This section records the gap between filled and empty levels and substitution energy calculated for 6 point defects in crystals that contain cadmium. All values came from HSE06 calculations carried out in VASP.

| crystal | crystal structure | defect | gap between filled and empty levels (eV) | substitution energy (eV) |
|---|---|---|---|---|
| CdCuAgSiTe4 | I-4 | Au-doped, cell of 40 atoms | 0.0 | 1.30 |
| CdS | zinc blende | Ca-doped, cell of 32 atoms | 2.3 | −2.44 |
| Cd4Te3S | Pmm2 | Br-doped, cell of 32 atoms | 0.0 | 0.81 |
| AlCdAsSe | R3m | Ga-doped, cell of 28 atoms | 1.8 | 0.46 |
| CdGeAs2 | I-42d | Sb-doped, cell of 40 atoms | 0.0 | 1.07 |
| CdSiP2 | I-42d | Mn-doped, cell of 40 atoms | 1.9 | −0.53 |

The substitution energy and the gap between filled and empty levels generally moved in opposite directions: a higher substitution energy mostly went with a smaller gap between filled and empty levels. Each defect was neutral, and its energy was defined for atoms exchanged with the pure elements.